Mean nearest-neighbour distance, surface energy and work function in films with (110) faces

Here we compare mean nearest-neighbour distance, surface energy and work function for 18 films with (110) faces. The values come from calculations with PBE, run in VASP 6.6.1.

| crystal | crystal structure | film | mean nearest-neighbour distance (Å) | surface energy (J/m²) | work function (eV) |
|---|---|---|---|---|---|
| LiCoO2(110) | P4/mmm | 8.3 Å | 1.89 | 0.233 | 4.660 |
| GaSb(110) | P4/mmm | 11.6 Å | 2.84 | 0.303 | 4.345 |
| GaBi(110) | zinc blende | 6.8 Å | 2.79 | 0.331 | 4.212 |
| Sn(110) | I4_1/amd | 8.4 Å | 3.01 | 0.510 | 4.330 |
| SrAg2(110) | Imma | 10.3 Å | 2.97 | 0.694 | 3.164 |
| Al4CuPt(110) | Cmme | 4.5 Å | 2.55 | 1.103 | 4.371 |
| ZnNiCuPt(110) | Pmm2 | 4.3 Å | 2.56 | 1.315 | 5.011 |
| ZnO(110) | rock salt | 9.2 Å | 2.07 | 1.355 | 5.233 |
| Al3Rh(110) | P4/mmm | 4.0 Å | 2.60 | 1.436 | 4.437 |
| Al2CuRu(110) | Cmme | 6.5 Å | 2.52 | 1.622 | 4.661 |
| FePd(110) | P4/mmm | 3.8 Å | 2.54 | 1.732 | 4.617 |
| NiCu2(110) | C2/m | 7.4 Å | 2.45 | 1.770 | 4.512 |
| Ti2Zn(110) | I4/mmm | 4.3 Å | 2.66 | 1.771 | 4.129 |
| Nb3ZnNi(110) | I4mm | 9.3 Å | 2.63 | 1.812 | 4.532 |
| CrFeCoSi(110) | F-43m | 4.0 Å | 2.36 | 2.265 | 4.603 |
| V(110) | bcc | 8.5 Å | 2.49 | 2.365 | 4.763 |
| TaAlRu2(110) | P4/mmm | 6.6 Å | 2.61 | 2.418 | 4.657 |
| W(110) | bcc | 4.5 Å | 2.61 | 3.108 | 4.551 |

There is a tendency here. Crystals with a larger mean nearest-neighbour distance mostly show a smaller work function. Take ZnNiCuPt(110) and CrFeCoSi(110). ZnNiCuPt(110) has the larger mean nearest-neighbour distance, 2.56 Å against 2.36 Å. But its work function is larger, 5.011 eV against 4.603 eV.